This table holds calculated formation energy, density and band gap for 6 crystals that contain oxygen. The method is PBE, the program Quantum ESPRESSO.

| crystal | formation energy (eV/atom) | density (g/cm³) | band gap (eV) |
|---|---|---|---|
| SrNb2PbO6 (P4/mmm) | -2.387 | 7.083 | 0.00 |
| TaNb3O8 (Pmmm) | -2.522 | 6.800 | 0.00 |
| La3Al2FeO9 (P4/mmm) | -2.953 | 6.614 | 0.00 |
| Ba2NbAsO6 (P4/mmm) | -2.392 | 6.165 | 0.00 |
| NaSbO3 (R-3) | -1.572 | 4.672 | 2.63 |
| NaI3O8 (P-4) | -0.570 | 4.291 | 3.17 |

In most cases, the crystals with the larger band gap have the lower density. The 3 crystals that contain niobium have a mean density of 6.683 g/cm³, the others one of 5.192 g/cm³. The density ranges from 4.291 g/cm³ for NaI3O8 to 7.083 g/cm³ for SrNb2PbO6.